For 6 crystals that contain lead the density, elastic constant C12 and Poisson's ratio were computed with r2SCAN, using VASP 6.6.1, and the results are listed below.

```
crystal           structure  density (g/cm³)  C12 (GPa)  Poisson's ratio
KPbBr3     cubic perovskite             3.89        6.1            0.330
Mg2Pb          antifluorite             5.35       23.6            0.206
MgSnPbSe3              P3m1             6.29       37.1            0.279
SiPb3                 P-4m2             7.52       25.5            0.360
PbGeO3     cubic perovskite             9.66      143.2            0.243
AuPb              NiAs type            13.13       62.3            0.390
```

- The elastic constant C12 and the density broadly move together here. A higher elastic constant C12 usually means a higher density, though not in every case.
- MgSnPbSe3 goes against this. Its elastic constant C12 is higher than that of SiPb3 (37.1 GPa against 25.5 GPa), yet its density is lower (6.29 g/cm³ against 7.52 g/cm³).
- Looking at the density, the range runs from 3.89 g/cm³ for KPbBr3 up to 13.13 g/cm³ for AuPb.